## Crystals with the rock-salt structure: Young's modulus, elastic constant C11 and formation energy

The table below lists the Young's modulus, elastic constant C11 and formation energy of 8 crystals with the rock-salt structure, all calculated with PBEsol in SIESTA 5.4.2.

| crystal | Young's modulus (GPa) | C11 (GPa) | formation energy (eV/atom) |
|---|---|---|---|
| LaAs | 109.06 | 172 | -1.564 |
| ZrGe | 138.56 | 298 | -0.823 |
| ZrSi | 129.64 | 298 | -0.772 |
| ScBi | 87.14 | 151 | -0.725 |
| SnS | 87.62 | 158 | -0.555 |
| PbTe | 67.40 | 126 | -0.401 |
| HgTe | 59.08 | 121 | -0.145 |
| ZnTe | 70.94 | 126 | -0.120 |

The 3 crystals that contain tellurium have a mean elastic constant C11 of 124 GPa, while the others average 215 GPa. On the whole, the Young's modulus follows the elastic constant C11: where the elastic constant C11 is higher, the Young's modulus tends to be higher too.